We report calculated surface energy, mean nearest-neighbour distance and density of states near the Fermi level for 9 films with (010) faces. Calculations used r2SCAN in the unnamed plane-wave code.

```
crystal	crystal structure	film	surface energy (J/m²)	mean nearest-neighbour distance (Å)	DOS within 0.2 eV of the Fermi level (states/eV per atom)
WMo(010)	Cmmm	13.5 Å	3.267	2.683	0.597
Nb4CN(010)	P2_1/m	7.8 Å	2.974	2.102	0.721
TaW(010)	Cmmm	9.3 Å	2.897	2.734	0.739
ZrTiSi2(010)	Pmn2_1	6.8 Å	2.499	2.491	0.463
Hf3CoPd2Ge3(010)	Amm2	5.9 Å	2.152	2.592	0.681
TiAl(010)	C2/m	13.2 Å	2.013	2.707	0.647
TiSi(010)	Pnma	5.5 Å	1.987	2.440	0.481
TiVSi4(010)	Amm2	7.0 Å	1.890	2.437	0.447
NiPt3Si4(010)	P2_1/m	3.5 Å	1.308	2.289	0.363
```

The data show a general trend of surface energy rising with density of states near the Fermi level. Compared with WMo(010), TaW(010) has a higher density of states near the Fermi level (0.739 states/eV per atom against 0.597 states/eV per atom), while its surface energy is lower (2.897 J/m² against 3.267 J/m²).